Oxygen vacancies: defect formation energy and gap between filled and empty levels

We calculated the defect formation energy and gap between filled and empty levels of 10 oxygen vacancies. The method was PBE, and the program was VASP 6.6.1.

```
crystal     crystal structure                                      defect  defect formation energy (eV)  gap between filled and empty levels (eV)
LaTaO4                 P2_1/c   O vacancy (site 3 of 4), cell of 23 atoms                           6.3                                     0.271
SiO2                     Imma   O vacancy (site 2 of 3), cell of 35 atoms                           5.4                                     5.260
BaZnBO3F                  P-6                 O vacancy, cell of 27 atoms                           5.2                                     2.903
ScNbPb2O6                Amm2  O vacancy (next to 2 Sc), cell of 29 atoms                           4.7                                     1.075
ScAlGa6O12                 P1  O vacancy (site 3 of 12), cell of 39 atoms                           3.8                                     2.417
SrSb2O6                 P-31m                 O vacancy, cell of 26 atoms                           3.6                                     1.461
InCuO2                   R-3m                 O vacancy, cell of 27 atoms                           3.6                                     1.127
ZnBeO2                   P3m1  O vacancy (next to 1 Be), cell of 35 atoms                           3.0                                     2.390
Zn2CdO3                  P3m1   O vacancy (site 1 of 6), cell of 35 atoms                           1.9                                     0.541
Al2O3                     R3m   O vacancy (site 2 of 3), cell of 34 atoms                           1.6                                     3.068
```

Within this set, the gap between filled and empty levels does not follow the defect formation energy in any evident way. The defect formation energy of the O vacancy in LaTaO4 is the highest in this set, at 6.3 eV. At the other end, the O vacancy in Al2O3 has a defect formation energy of 1.6 eV. Defect energies are given for neutral defects. The reference for exchanged atoms is the pure elements.